### Worked example with crystals of space group Fmm2 and their density of states near the Fermi level, electron–phonon coupling constant and Drude plasma energy

In this example we computed the density of states near the Fermi level, electron–phonon coupling constant and Drude plasma energy of 11 crystals of space group Fmm2. Every calculation used r2SCAN and was run in the unnamed plane-wave code.

\begin{tabular}{lrrr}
\hline
crystal & DOS within 0.2 eV of the Fermi level (states/eV per atom) & electron–phonon coupling λ & Drude plasma energy (eV) \\
\hline
ZrTa2MoSi2 & 0.58 & 0.4 & 3.0 \\
ZrHfTa2Si2 & 0.51 & 0.4 & 4.0 \\
Zr3WSi2 & 0.56 & 0.4 & 3.7 \\
Zr3MoSi2 & 0.60 & 0.4 & 3.5 \\
Ti3MoSi2 & 0.73 & 0.4 & 3.4 \\
HfTa3Si2 & 0.53 & 0.4 & 3.9 \\
ZrTa2NbSi2 & 0.59 & 0.4 & 3.9 \\
Ta3WSi2 & 0.67 & 0.6 & 4.0 \\
Ta3MoSi2 & 0.73 & 0.6 & 3.8 \\
V3MoSi2 & 0.98 & 0.8 & 3.6 \\
V3WSi2 & 0.94 & 0.9 & 3.5 \\
\hline
\end{tabular}

The highest density of states near the Fermi level in the table belonged to V3MoSi2, with 0.98 states/eV per atom, and the lowest to ZrHfTa2Si2, with 0.51 states/eV per atom. The density of states near the Fermi level and the electron–phonon coupling constant tended to move together. Crystals whose density of states near the Fermi level was higher mostly had an electron–phonon coupling constant that was larger. The trend breaks for Ti3MoSi2 and Ta3WSi2. Although the density of states near the Fermi level of Ti3MoSi2 is higher (0.73 states/eV per atom, compared with 0.67 states/eV per atom for Ta3WSi2), the electron–phonon coupling constant of Ti3MoSi2 is smaller (0.4, compared with 0.6). It was also useful to average by group. For the 5 crystals that contain zirconium, the mean density of states near the Fermi level came to 0.57 states/eV per atom, compared with 0.76 states/eV per atom for the remaining crystals.